Selected crystals with the rock-salt structure and their calculated lattice parameter a, longitudinal speed of sound and electron–phonon coupling constant

This table gives calculated values of the lattice parameter a, longitudinal speed of sound and electron–phonon coupling constant for 9 crystals with the rock-salt structure. The calculations used PBEsol and were carried out in the unnamed code.

```
crystal  a (Å)  longitudinal speed of sound (km/s)  electron–phonon coupling λ
YP       5.603                               6.203                         0.1
YAs      5.749                               5.203                         0.1
ScP      5.250                               7.439                         0.1
TiC      4.293                              10.205                         0.2
LaS      5.806                               5.073                         0.4
LaSe     6.020                               4.328                         0.4
SnSb     6.087                               3.710                         0.6
TaC      4.440                               6.690                         0.8
InP      5.458                               4.841                         0.9
```

Crystals with a higher longitudinal speed of sound generally have a smaller lattice parameter a, although the relation is not strict. A counterexample is provided by YAs and InP. With a longitudinal speed of sound of 5.203 km/s, YAs exceeds the 4.841 km/s of InP in this respect, yet its lattice parameter a is larger: 5.749 Å, as opposed to 5.458 Å for InP. The values of the longitudinal speed of sound span the interval between 3.710 km/s, found for SnSb, and 10.205 km/s, found for TiC.